This table gives the volume per atom, density of states near the Fermi level, band gap and formation energy of 9 crystals with the half-Heusler structure. The values are results of calculations with HSE06 in VASP.

```
crystal  volume per atom (Å³)  DOS within 0.2 eV of the Fermi level (states/eV per atom)  band gap (eV)  formation energy (eV/atom)
PtIrSi                 14.812                                                      0.234            0.0                      -0.836
MgInSb                 29.360                                                      0.290            0.0                       0.096
MgAgSb                 23.004                                                      0.115            0.0                      -0.280
PtRhSi                 14.628                                                      0.256            0.0                      -0.998
MgCuSb                 19.879                                                      0.089            0.0                      -0.368
PdPtSi                 15.243                                                      0.361            0.0                      -0.818
LiMgSb                 21.012                                                      0.128            0.0                      -0.443
MgAuSb                 22.521                                                      0.099            0.0                      -0.480
CoPtSi                 13.443                                                      0.279            0.0                      -0.453
```

- A trend is visible. Crystals with a higher formation energy mostly show a larger volume per atom.
- Compare MgCuSb and MgAuSb. The formation energy of MgCuSb is higher, at -0.368 eV/atom against -0.480 eV/atom. Yet its volume per atom is smaller: 19.879 Å³ against 22.521 Å³.
- Going down the group in the series MgCuSb 19.879 Å³, MgAgSb 23.004 Å³, MgAuSb 22.521 Å³, the volume per atom changes direction along the way.
- Among these crystals, the volume per atom of MgInSb is largest, namely 29.360 Å³. That of CoPtSi is smallest, namely 13.443 Å³.